# Calculated minimum optical phonon frequency, band gap and maximum zone-centre phonon frequency without LO shift for crystals of space group Pmm2 that contain oxygen

In this example, the unnamed code and PBE were used to calculate the minimum optical phonon frequency, band gap and maximum zone-centre phonon frequency without LO shift for 8 crystals of space group Pmm2 that contain oxygen, and the results are collected in the table below.

<table>
<tr><th>crystal</th><th>min. optical phonon at Γ (cm⁻¹)</th><th>band gap (eV)</th><th>max. phonon at Γ, no LO shift (cm⁻¹)</th></tr>
<tr><td>Zr2HfSiO8</td><td>-235.3</td><td>1.644</td><td>704.50</td></tr>
<tr><td>Sr2HfTiO6</td><td>-171.9</td><td>2.597</td><td>746.38</td></tr>
<tr><td>BaSrHfPbO6</td><td>-109.9</td><td>1.437</td><td>722.24</td></tr>
<tr><td>ScNbPb2O6</td><td>-81.7</td><td>2.369</td><td>747.26</td></tr>
<tr><td>Zr3NbO8</td><td>-57.0</td><td>0.000</td><td>670.78</td></tr>
<tr><td>SrCaHf2O6</td><td>67.1</td><td>3.744</td><td>762.88</td></tr>
<tr><td>Ca2ZrTiO6</td><td>74.1</td><td>3.022</td><td>743.06</td></tr>
<tr><td>SrTi2PbO6</td><td>74.3</td><td>2.260</td><td>749.47</td></tr>
</table>

Looking down the column, SrCaHf2O6 has the largest band gap in the table (3.744 eV), while Zr3NbO8 has the smallest (0.000 eV). As a general pattern, the maximum zone-centre phonon frequency without LO shift tends to be higher where the band gap is larger. Some crystals may not follow it. Exceptions do occur, such as Ca2ZrTiO6 compared with SrTi2PbO6. With 3.022 eV against 2.260 eV, Ca2ZrTiO6 has the larger band gap, but its maximum zone-centre phonon frequency without LO shift (743.06 cm⁻¹) is lower than that of SrTi2PbO6 (749.47 cm⁻¹).

Here is a simple rule for reading the table: a negative phonon frequency is really an imaginary one. If such a value appears, the structure is not stable in this form.